**Calculated maximum atomic spin moment and formation energy of crystals that contain selenium**

This table collects PBE results for the maximum atomic spin moment and formation energy of 11 crystals that contain selenium. I performed the calculations with Quantum ESPRESSO. Note on the mass column: these values follow from the formulas and were not computed.

| crystal | max. spin moment of an atom (μB) | mean atomic mass (u) | formation energy (eV/atom) |
|---|---|---|---|
| Rb4MoSeS3 (R3m) | 1.08 | 68 | -0.86 |
| Cu4SeSO10 (Cm) | 0.39 | 33 | -0.72 |
| Mn2TeSe (P3m1) | 4.31 | 79 | -0.20 |
| Mn2Hg2Te3Se (P3m1) | 3.13 | 122 | -0.20 |
| CrAgSeS (R3m) | 2.80 | 68 | -0.36 |
| Mn4AlCuSe8 (F-43m) | 3.73 | 67 | -0.50 |
| Sc2NiSe4 (spinel) | 1.03 | 66 | -1.16 |
| MnCdSe2 (P-3m1) | 4.33 | 81 | -0.41 |
| Sc2FeSe4 (spinel) | 3.22 | 66 | -1.20 |
| CoSe (NiAs type) | 0.74 | 69 | -0.10 |
| VCrSe4 (Imma) | 2.56 | 70 | -0.53 |

A higher mean atomic mass mostly goes along with a higher formation energy in this set. An exception: MnCdSe2 has a higher mean atomic mass than CoSe (81 u against 69 u), yet its formation energy of -0.41 eV/atom is lower than the -0.10 eV/atom of CoSe. Although the mean atomic mass of Mn4AlCuSe8 (67 u) is close to that of Sc2FeSe4 (66 u), their formation energies differ markedly, at -0.50 eV/atom and -1.20 eV/atom. I find a mean formation energy of -0.33 eV/atom for the 4 crystals that contain manganese, and of -0.70 eV/atom for all others.